**Point defects in crystals that contain indium: calculated maximum shift of a host atom and defect formation energy**

I ran PBEsol calculations in VASP for 10 point defects in crystals that contain indium, and the table gives the resulting maximum shift of a host atom and defect formation energy.

\begin{tabular}{lrrrr}
\hline
crystal & crystal structure & defect & max. shift of a host atom (Å) & defect formation energy (eV) \\
\hline
Li2InNi & F-43m & Ni vacancy, cell of 31 atoms & 0.061 & 0.530 \\
GaInN2 & R3m & In-on-Ga antisite, cell of 28 atoms & 0.162 & 0.937 \\
GaIn3N4 & P3m1 & N vacancy (site 4 of 4), cell of 31 atoms & 0.082 & 1.490 \\
Ga2InP3 & I-4m2 & H interstitial, cell of 31 atoms & 0.485 & 1.720 \\
ZnIn2S4 & – & S vacancy (next to 3 Zn), sheet, cell of 27 atoms & 0.640 & 1.950 \\
GaInO3 & R-3 & Cu interstitial, cell of 41 atoms & 0.245 & 3.246 \\
ScAlGa3InN6 & R3 & N vacancy (next to 3 Ga and 1 Sc), cell of 23 atoms & 0.218 & 3.296 \\
YAl2InN4 & P3m1 & In interstitial, +3\% biaxial strain in the (0001) plane, cell of 33 atoms & 2.210 & 4.032 \\
ScAlIn2O6 & P-6m2 & Sc vacancy, cell of 39 atoms & 0.536 & 13.422 \\
ScInSi2O7 & C2 & Si vacancy, cell of 32 atoms & 1.302 & 15.439 \\
\hline
\end{tabular}

There was a general tendency for a higher defect formation energy to go with a larger maximum shift of a host atom. This did not hold for the N vacancy in ScAlGa3InN6 compared with the H interstitial in Ga2InP3. With a higher defect formation energy of 3.296 eV against 1.720 eV, the N vacancy in ScAlGa3InN6 still had a smaller maximum shift of a host atom, 0.218 Å against 0.485 Å. Defect energies were computed for neutral defects, with atoms exchanged with the pure elements.